Each row is one of 13 films with (100) faces that contain cobalt. The net spin moment per atom and work function come from calculations with PBEsol. The program was VASP 6.6.1.

\begin{tabular}{lrrrr}
\hline
crystal & crystal structure & film & net moment per atom (μB) & work function (eV) \\
\hline
Fe2Co5(100) & C2/m & 8.1 Å & 1.95 & 4.55 \\
FeCo(100) & Cmmm & 8.4 Å & 2.20 & 4.21 \\
FeCoB2(100) & Pmn2\_1 & 7.5 Å & 0.27 & 5.15 \\
Fe2Co(100) & Fmmm & 5.6 Å & 2.38 & 4.16 \\
Co2Ru(100) & C2/m & 9.0 Å & 0.94 & 4.62 \\
ThCo2Sn2(100) & P4/nmm & 6.6 Å & 0.11 & 4.15 \\
CoNi2Cu2Rh(100) & – & 12 Å, Rh at the surface & 0.48 & 5.50 \\
CoCu2(100) & C2/m & 12.2 Å & 0.49 & 5.06 \\
Co4Pd2Ir(100) & – & 10 Å, Ir at the surface & 1.20 & 5.26 \\
Co4Pd3(100) & C2/m & 5.2 Å & 1.21 & 4.76 \\
Co6Ir(100) & C2/m & 4.1 Å & 1.53 & 4.74 \\
CoCu(100) & C2/m & 10.1 Å & 0.81 & 5.00 \\
CoRuSiGe(100) & – & 14 Å, Ge at the surface & 0.07 & 4.41 \\
\hline
\end{tabular}

CoNi2Cu2Rh(100) has the largest work function in the table, at 5.50 eV. ThCo2Sn2(100) has the smallest work function, at 4.15 eV. There is no clear link between net spin moment per atom and work function in this table. For the 3 crystals that contain copper, the work function averages 5.19 eV. For all the others it averages 4.60 eV.